Calculated shear modulus, minimum optical phonon frequency and elastic constant C11 for crystals that contain iron

For 11 crystals that contain iron we now have shear modulus, minimum optical phonon frequency and elastic constant C11, calculated at the SevenNet-l3i5 level in SevenNet 0.13.0. They are all in the table.

```
crystal	shear modulus (GPa)	min. optical phonon at Γ (cm⁻¹)	C11 (GPa)
LiDy4Cd2Fe (R-3m)	11.0	35.35	59.7
LiAlFe4Se8 (F-43m)	15.2	42.66	88.7
Fe7Cu (Fm-3m)	33.4	101.23	112.2
FeRuBi2O6 (R3)	37.4	77.65	193.0
NbMnFe4 (P-6m2)	73.8	55.49	215.8
La2AlFeO6 (P4/mmm)	90.4	-149.46	229.9
FeNi2Pt (P-6m2)	65.6	74.29	252.8
CrFeCo6Si8 (R3)	75.0	131.36	292.6
Al4Fe2CoRh (P4/mmm)	98.2	145.97	295.2
V2FeRu (P4/mmm)	52.6	62.47	362.3
FePt5 (P-3m1)	68.5	32.97	363.1
```

In most cases the crystal with the higher elastic constant C11 also has the higher shear modulus. Not every pair follows it. For V2FeRu the elastic constant C11 is 362.3 GPa and for La2AlFeO6 it is 229.9 GPa, but the shear modulus of V2FeRu (52.6 GPa) is lower than that of La2AlFeO6 (90.4 GPa). FeNi2Pt also goes against the trend when compared with NbMnFe4. It has the higher elastic constant C11, 252.8 GPa to 215.8 GPa, and still its shear modulus of 65.6 GPa is lower than the 73.8 GPa found for NbMnFe4. FePt5 comes out with the highest elastic constant C11, 363.1 GPa. The lowest elastic constant C11 belongs to LiDy4Cd2Fe, at 59.7 GPa. If a frequency in this table is negative, read it as imaginary. An imaginary frequency means the structure, in this form, is not stable. Whether all of these crystals can be made is not something these calculations tell us, and some of them exist only on paper.